Calculated with PBE in PySCF 2.15.1, the maximum atomic spin moments of 10 crystals of three elements are collected in the table below. All calculations start from structures previously relaxed with PBEsol. From the formula alone follows the mean atomic mass, which is therefore not a calculated quantity.

| crystal | structure | max. spin moment of an atom (μB) | mean atomic mass (u) |
|---|---|---|---|
| NbMnSi | P-62m | 1.017 | 58.6 |
| Na2NiO2 | P-3m1 | 1.039 | 27.3 |
| PrClO | P4/nmm | 2.169 | 64.1 |
| ScMn2Sb2 | P-3m1 | 3.953 | 79.7 |
| Mn4Te3Se | P-6m2 | 4.173 | 85.2 |
| Mn2CoO3 | P-3m1 | 4.495 | 36.1 |
| GdPtBi | half-Heusler | 7.045 | 187.1 |
| GdAuSb2 | P4/nmm | 7.069 | 149.4 |
| LiTbIn | half-Heusler | 7.217 | 93.6 |
| LiTbSn | half-Heusler | 7.543 | 94.9 |

Crystals with a higher mean atomic mass mostly have a larger maximum atomic spin moment as well. An exception is PrClO against Mn2CoO3: PrClO has the higher mean atomic mass of the two (64.1 u against 36.1 u), yet its maximum atomic spin moment of 2.169 μB is smaller than that of Mn2CoO3 (4.495 μB). Averaged over the 3 crystals that contain oxygen, the maximum atomic spin moment comes to 2.568 μB. For the others the mean is 5.431 μB. Of all entries, LiTbSn shows the largest maximum atomic spin moment and NbMnSi the smallest, with 7.543 μB and 1.017 μB respectively.